This table holds calculated maximum shift of a host atom, density of states near the Fermi level and outward shift of the neighbours for 8 point defects in crystals that contain gallium. The method was PBE, run in GPAW 26.7.0.

```
crystal	crystal structure	defect	max. shift of a host atom (Å)	DOS within 0.4 eV of the Fermi level (states/eV per atom)	mean outward shift of neighbours (Å)
Hf2Ga	I4/mcm	Ga-on-Hf antisite, cell of 24 atoms	0.1	0.86	0.0
YGa5Co	P4/mmm	Ga-on-Y antisite, cell of 28 atoms	0.1	0.40	0.0
SrGa2H2	P-3m1	Sr vacancy, cell of 29 atoms	0.1	0.15	0.1
Ga3Ge2	R-3m	Ga vacancy (next to 6 Ga and 6 Ge), cell of 34 atoms	0.2	0.43	-0.1
GaIn2Te3	Immm	Te vacancy (site 1 of 2), cell of 29 atoms	0.3	0.45	0.2
Sc3Ga8Au3	Immm	Au vacancy (10-fold site), cell of 27 atoms	0.5	0.41	-0.1
GaBBi2	P3m1	B vacancy, cell of 35 atoms	0.5	0.23	-0.1
Sr2GaIn2Pb	P3m1	Pb vacancy, cell of 23 atoms	0.7	0.54	-0.7
```

The density of states near the Fermi level is highest for the Ga-on-Hf antisite in Hf2Ga and lowest for the Sr vacancy in SrGa2H2. The values are 0.86 states/eV per atom and 0.15 states/eV per atom. The table shows no clear relation between the density of states near the Fermi level and the maximum shift of a host atom.